Effective hole mass, effective electron mass and band gap for crystals of space group P3m1

The effective hole mass, effective electron mass and band gap given here for 7 crystals of space group P3m1 come from PBEsol calculations in CP2K. Before these calculations, each structure was relaxed with PBE.

```json
[
  {"crystal": "LaScO3", "hole mass (mₑ)": 1.8, "electron mass (mₑ)": 0.93, "band gap (eV)": 3.4},
  {"crystal": "Sc2Al3BN6", "hole mass (mₑ)": 1.3, "electron mass (mₑ)": 0.68, "band gap (eV)": 2.2},
  {"crystal": "Y2Al3BN6", "hole mass (mₑ)": 0.9, "electron mass (mₑ)": 0.25, "band gap (eV)": 1.2},
  {"crystal": "YAl3B2N6", "hole mass (mₑ)": 0.8, "electron mass (mₑ)": 1.48, "band gap (eV)": 2.2},
  {"crystal": "Al3InB2N6", "hole mass (mₑ)": 0.7, "electron mass (mₑ)": 0.49, "band gap (eV)": 1.0},
  {"crystal": "Al3GaB2N6", "hole mass (mₑ)": 0.7, "electron mass (mₑ)": 0.41, "band gap (eV)": 3.4},
  {"crystal": "Al3Ga2BN6", "hole mass (mₑ)": 0.7, "electron mass (mₑ)": 0.28, "band gap (eV)": 2.8}
]
```

Across these crystals, effective electron mass and band gap vary without a clear connection.

PBEsol usually gives band gaps below the measured values. These calculations say nothing about whether every crystal listed can be made. Some of them exist only on paper.